Using VASP with r2SCAN+SOC, we calculated the band gaps of 14 crystals of four elements. The table summarizes the values. The calculations were performed on crystal structures previously relaxed with PBE. No calculation was needed for the mean atomic mass, since it follows from the formula. Whether all of these crystals can be made is not something these calculations can tell. Some of them are known only on paper.

```
crystal	band gap (eV)	mean atomic mass (u)
PdPtSbI (P3m1)	0.0	137.54
Sn5Te2SeS2 (I4mm)	0.2	99.18
Cs2ZrAsP (Immm)	0.0	92.59
Rb2Mg2BiSb (P4mm)	0.8	91.71
NaBiSeS (R3m)	1.2	85.75
MgPbSeS (R3m)	1.0	85.63
WMoSi2Ge2 (P4mm)	0.0	80.20
K2Mg2BiSb (P4mm)	0.9	76.26
Ba3ZrSn2O9 (P4/mmm)	1.8	58.98
NaAsSeS (R3m)	1.1	52.24
GaInCdO4 (R3m)	1.0	51.56
NaPSeS (R3m)	0.8	41.25
Si4GePbN8 (I-4)	2.0	36.02
HfSi4GeN8 (I-4)	2.8	33.97
```

The mean band gap is 1.6 eV for the 3 crystals that contain germanium, and 0.8 eV for all the others. In most cases, a larger band gap goes together with a lower mean atomic mass. One exception: NaBiSeS has a larger band gap than NaPSeS (1.2 eV against 0.8 eV), while the mean atomic mass of NaBiSeS is higher (85.75 u against 41.25 u). Another exception is Rb2Mg2BiSb compared with WMoSi2Ge2. The band gap of Rb2Mg2BiSb is larger, at 0.8 eV versus 0.0 eV, but its mean atomic mass (91.71 u) is higher than that of WMoSi2Ge2 (80.20 u).